# Crystals of space group I4/mmm: computed basal-plane Drude plasma energy and Fermi velocity

We calculated basal-plane Drude plasma energy and Fermi velocity for 10 crystals of space group I4/mmm with PBE in GPAW, and the results are collected in the table below.

| crystal | basal-plane Drude plasma energy (eV) | mean Fermi velocity (×10⁵ m/s) |
|---|---|---|
| Zr2Zn | 4.49 | 3.2 |
| Hf2Zn | 4.58 | 3.9 |
| TaNi2 | 4.26 | 4.1 |
| TiAl2W | 3.90 | 4.3 |
| YAu2 | 4.63 | 6.3 |
| Re2W | 8.93 | 6.4 |
| W2Mo | 7.59 | 7.0 |
| ZrGa3 | 5.15 | 7.2 |
| TaAs2 | 8.25 | 8.7 |
| Pt2Si | 5.91 | 10.4 |

Pt2Si comes out on top for Fermi velocity with 10.4 ×10⁵ m/s, while Zr2Zn sits at the bottom with 3.2 ×10⁵ m/s. Sorting by basal-plane Drude plasma energy mostly sorts by Fermi velocity as well: crystals with a higher basal-plane Drude plasma energy generally show a higher Fermi velocity. Re2W and Pt2Si are a case where it does not hold. Re2W has 8.93 eV for basal-plane Drude plasma energy and Pt2Si has 5.91 eV, yet the Fermi velocity of Re2W is lower, at 6.4 ×10⁵ m/s against 10.4 ×10⁵ m/s.